# Maximum gap near the Fermi level, change in volume per atom and distance to the site's neighbours of point defects in crystals that contain antimony

Below are calculated values of maximum gap near the Fermi level, change in volume per atom and distance to the site's neighbours for 8 point defects in crystals that contain antimony. The calculations used PBEsol in Quantum ESPRESSO.

| crystal | crystal structure | defect | max. gap near the Fermi level (eV) | change in volume (%) | mean distance to neighbours (Å) |
|---|---|---|---|---|---|
| K2NbSbO6 | P4/mmm | W-doped, cell of 40 atoms | 0.214 | 0.87 | 1.94 |
| B4SbAs3 | Cm | 16.7% Si | 0.616 | -1.01 | 2.04 |
| Sr2GaSbO6 | P4/mbm | Pb-doped, cell of 40 atoms | 0.830 | 4.88 | 2.14 |
| LiZn3SbO6 | R-3c | Cd-doped, cell of 44 atoms | 1.233 | 3.34 | 2.32 |
| Na3SbO3 | I-43m | P-doped, cell of 28 atoms | 1.458 | 4.53 | 2.43 |
| Al2GaSb3 | P3m1 | Hg-doped, cell of 36 atoms | 0.233 | 0.67 | 2.76 |
| Ti2AlNi2Sb | R3m | Y-doped, cell of 24 atoms | 0.442 | 3.17 | 2.83 |
| Y3Au3Sb4 | I-43d | 16.7% Hg | 0.413 | 1.56 | 2.96 |

The largest maximum gap near the Fermi level here is 1.458 eV, for P-doped Na3SbO3. The smallest is 0.214 eV, for W-doped K2NbSbO6. A larger change in volume per atom usually goes with a larger maximum gap near the Fermi level here. This is a tendency, not a strict rule. W-doped K2NbSbO6 and B4SbAs3 with 16.7% Si do not fit the tendency. The change in volume per atom is 0.87 % for W-doped K2NbSbO6 and -1.01 % for B4SbAs3 with 16.7% Si. The maximum gap near the Fermi level is 0.214 eV for W-doped K2NbSbO6 and 0.616 eV for B4SbAs3 with 16.7% Si, so the maximum gap near the Fermi level of W-doped K2NbSbO6 is smaller. The mean maximum gap near the Fermi level is 0.934 eV for the 4 crystals that contain oxygen. It is 0.426 eV for the remaining ones.